Listed here are 6 crystals that contain magnesium together with their effective hole mass, volume per atom and density, as calculated in VASP 6.6.1 at the PBE+U level.

```
crystal           hole mass (mₑ)  volume per atom (Å³)  density (g/cm³)
MgPbS2 (P3m1)              0.681                 28.83             4.26
MgPb2SeS2 (P3m1)           0.223                 24.85             6.48
MgF2 (rutile)              3.076                 11.28             3.06
MgZnO2 (P-6m2)             1.085                 11.24             4.49
Mg2SiSnO6 (R3)             2.124                 10.29             4.70
Mg2SiGeO6 (R3)             2.268                  9.59             4.25
```

MgPb2SeS2 has the highest density in the table, at 6.48 g/cm³, while MgF2 has the lowest, at 3.06 g/cm³. There is a broad tendency for the effective hole mass to fall as the density rises, with some exceptions. The tendency does not hold for Mg2SiSnO6 and MgPbS2. Although Mg2SiSnO6 has a higher density (4.70 g/cm³, against 4.26 g/cm³ for MgPbS2), its effective hole mass of 2.124 mₑ is larger than the 0.681 mₑ of MgPbS2. Some of the crystals here exist only on paper, and calculations of this sort cannot show which of them can be made.